## Densities of states near the Fermi level across a set of crystals of four elements

Using the unnamed code at the HSE06 level, we computed the densities of states near the Fermi level of 15 crystals of four elements. The table collects these results. The structures used here were not relaxed with the same method: they had been relaxed with PBEsol beforehand. The mean atomic mass in the table is not a result of the calculations. It follows from the formula alone.

```
crystal     structure  mean atomic mass (u)  DOS within 0.2 eV of the Fermi level (states/eV per atom)
La4BiSbS4      P4/mmm                   101                                                       0.48
Y4BiSbS4       P4/mmm                    81                                                       0.40
TiTaNbN3         Amm2                    61                                                       0.36
Zr2TiPdSi4         Pm                    56                                                       0.34
LaCuPO         P4/nmm                    62                                                       0.31
TiTaVC3          Imm2                    53                                                       0.28
BaZnPdSb2      P4/nmm                   111                                                       0.27
TaNbRuN3         Amm2                    69                                                       0.27
MnCoRhGe        F-43m                    72                                                       0.25
TiTaNbC3         Imm2                    60                                                       0.25
HfTiMo2N4        P2/m                    59                                                       0.23
ZrHfMo2N4        P2/m                    65                                                       0.21
MnInNiRh         Pmmm                    83                                                       0.20
TiTaSiC3         Imm2                    49                                                       0.19
Cu2GeSe2S        Imm2                    65                                                       0.06
```

The density of states near the Fermi level is highest for La4BiSbS4, at 0.48 states/eV per atom, and lowest for Cu2GeSe2S, at 0.06 states/eV per atom. We looked for a link between the density of states near the Fermi level and the mean atomic mass in this table and found none that is clear. Among the crystals that contain antimony, 3 in number, the density of states near the Fermi level averages 0.38 states/eV per atom. The other crystals average 0.25 states/eV per atom.